Calculated formation energy, Grüneisen parameter and entropy at 298 K of crystals of space group Pnma

The table below lists the formation energy, Grüneisen parameter and entropy at 298 K of 6 crystals of space group Pnma, and every value in it was calculated with PBEsol in VASP 6.6.1.

| crystal | formation energy (eV/atom) | Grüneisen parameter at 300 K | entropy at 298 K (J/(K·mol of atoms)) |
|---|---|---|---|
| ZrMoSi | -0.777 | 1.5 | 25 |
| ZrNiSi | -0.982 | 1.6 | 26 |
| NbPdSi | -0.765 | 1.9 | 28 |
| HfPdSi | -1.031 | 1.8 | 30 |
| CuAsS | -0.188 | 1.0 | 33 |
| Sr2Si | -0.393 | 1.2 | 41 |

Reading down the column, we find that the formation energy is highest for CuAsS, at -0.188 eV/atom, and lowest for HfPdSi, at -1.031 eV/atom. As a rule of thumb for this table, a higher formation energy mostly comes with a smaller Grüneisen parameter, even if not every pair of crystals follows it. Not every pair follows the trend, however. NbPdSi has a higher formation energy than ZrNiSi, with -0.765 eV/atom compared with -0.982 eV/atom, but its Grüneisen parameter of 1.9 is larger than the 1.6 of ZrNiSi. ZrMoSi and NbPdSi are close in formation energy, at -0.777 eV/atom and -0.765 eV/atom, but they differ clearly in Grüneisen parameter, which is 1.5 for ZrMoSi and 1.9 for NbPdSi.